**Calculated surface energy, mean nearest-neighbour distance, density of states near the Fermi level and work function for films with (0001) faces**

The table lists surface energy, mean nearest-neighbour distance, density of states near the Fermi level and work function for 10 films with (0001) faces, calculated with PBEsol in the unnamed code.

```
crystal,crystal structure,film,surface energy (J/m²),mean nearest-neighbour distance (Å),DOS within 0.2 eV of the Fermi level (states/eV per atom),work function (eV)
Co3Si(0001),P6_3/mmc,3.9 Å,2.54,2.352,2.42,5.02
Ti(0001),hcp,4.6 Å,2.05,2.626,1.95,4.32
InNi3(0001),P6_3/mmc,6.2 Å,1.77,2.512,1.36,4.80
PaPt3(0001),P6_3/mmc,10.1 Å,1.54,2.833,0.69,4.40
Ti2O3(0001),R-3c,4.6 Å,1.30,1.865,0.62,3.33
HfNi3(0001),R-3m,12.7 Å,2.41,2.519,0.38,4.65
Mg3Sn(0001),P6_3/mmc,10.3 Å,0.54,3.100,0.36,3.69
Cu(0001),hcp,4.1 Å,1.61,2.501,0.36,4.87
Ag(0001),P6_3/mmc,11.8 Å,0.98,2.854,0.29,4.67
Li2AuP(0001),P6_3/mmc,11.6 Å,0.45,2.500,0.08,1.87
```

Where the surface energy is higher, the work function is mostly larger as well. Ti(0001) departs from this. Its surface energy is higher than that of Ag(0001) (2.05 J/m² against 0.98 J/m²), yet its work function is smaller (4.32 eV against 4.67 eV). The surface energy is higher for HfNi3(0001) (2.41 J/m²) than for Cu(0001) (1.61 J/m²), but the work function is smaller for HfNi3(0001) (4.65 eV) than for Cu(0001) (4.87 eV), so this pair is another exception. Of the crystals listed, Co3Si(0001) has the largest work function (5.02 eV) and Li2AuP(0001) the smallest work function (1.87 eV).